### Calculated minimum direct gaps of crystals of space group P3m1

For 8 crystals of space group P3m1, the table gives minimum direct gaps. The values come from HSE06 calculations that I run in the unnamed plane-wave code. The structures come from an earlier relaxation with LDA, not with the method used here. The column with the mean atomic mass needs no calculation beyond the formula.

| crystal | mean atomic mass (u) | minimum direct gap (eV) |
|---|---|---|
| In2AsP | 83.9 | 0.990 |
| ZnCdO2 | 52.4 | 1.503 |
| Al2InP3 | 43.6 | 2.962 |
| Ga2AsP | 61.3 | 2.009 |
| Al2GaP3 | 36.1 | 3.157 |
| NaGaO2 | 31.2 | 1.675 |
| Si2Ge3Sn | 65.5 | 0.540 |
| CaZnO2 | 34.4 | 3.353 |

The minimum direct gap and the mean atomic mass mostly run against each other. A larger minimum direct gap usually comes with a lower mean atomic mass. Al2InP3 and NaGaO2 go against this: Al2InP3 has the larger minimum direct gap (2.962 eV against 1.675 eV), yet its mean atomic mass is higher, 43.6 u against 31.2 u. CaZnO2 has the largest minimum direct gap in the table, 3.353 eV, and Si2Ge3Sn the smallest, 0.540 eV.